**Calculated distance to the site's neighbours and change in volume per atom of point defects in crystals that contain phosphorus**

Each row of the table corresponds to one of 15 point defects in crystals that contain phosphorus and gives its distance to the site's neighbours and change in volume per atom. The values were calculated with PBE using the unnamed code.

```
crystal,crystal structure,defect,mean distance to neighbours (Å),change in volume (%)
TaNbP2,Imm2,25% As,2.59,2.574
Li4Zn4AsP3,P-43m,"Sn-doped, cell of 48 atoms",2.63,1.452
B2PN,P3m1,"Ge-doped, cell of 36 atoms",1.97,0.514
AlGa3P4,Amm2,"In-doped, cell of 32 atoms",2.53,1.498
Al7InAs2P6,C2,"Ru-doped, cell of 32 atoms",2.33,-0.578
InCuPI,I2_12_12_1,12.5% Zn,2.35,1.145
In2PN,P-4m2,"Ge-doped, cell of 32 atoms",2.59,0.906
Mn2P,P-62m,"B-doped, cell of 27 atoms",2.29,-1.966
Al5As3P2,R3m,"Te-doped, cell of 30 atoms",2.70,1.271
AlIn3As2P2,R3m,12.5% Ge,2.58,0.895
MgGeP2,Pna2_1,"Si-doped, cell of 32 atoms",2.27,-0.772
Ga7Sb3As3P,P1,"Si-doped, cell of 28 atoms",2.51,0.960
AlGa3As2P2,Cm,"Pb-doped, cell of 32 atoms",2.72,3.190
AlGaPN,Pmm2,"Zn-doped, cell of 32 atoms",2.24,-0.237
AuPS4,I-4,"Si-doped, cell of 24 atoms",2.17,0.680
```

The distances to the site's neighbours and changes in volume per atom in the table broadly rise together, so that a crystal with a larger distance to the site's neighbours usually also has a larger change in volume per atom. One departure from this trend is B-doped Mn2P: its distance to the site's neighbours of 2.29 Å is larger than that of Ge-doped B2PN (1.97 Å), yet its change in volume per atom, -1.966 %, is smaller than the 0.514 % of Ge-doped B2PN. Another case of this kind involves Ru-doped Al7InAs2P6 and Si-doped AuPS4. With 2.33 Å, the distance to the site's neighbours of Ru-doped Al7InAs2P6 is larger than the 2.17 Å found for Si-doped AuPS4, and yet the change in volume per atom of Ru-doped Al7InAs2P6 (-0.578 %) is smaller than that of Si-doped AuPS4 (0.680 %).